Computed band gaps of selected crystals of three elements

We calculated the band gaps of 8 crystals of three elements with PBEsol, using GPAW. The table shows the results. All structures used here had first been relaxed with PBE. The mean atomic mass is taken from the formula, so it is not an output of the calculations.

| crystal | mean atomic mass (u) | band gap (eV) |
|---|---|---|
| ZrV3O8 (P-4m2) | 31 | 0.00 |
| Zn3SO2 (Cmc2_1) | 43 | 1.13 |
| Al2CoCu (P4/mmm) | 44 | 0.00 |
| Ni4Si3Ge (Pm) | 49 | 0.00 |
| Zn2SeS (P6_3mc) | 60 | 1.23 |
| In4Se3S3 (R32) | 79 | 0.00 |
| PbSnS3 (Pnma) | 84 | 0.98 |
| Pb6Se5S (P2/m) | 139 | 0.28 |

The band gap does not follow the mean atomic mass in any clear way for these crystals.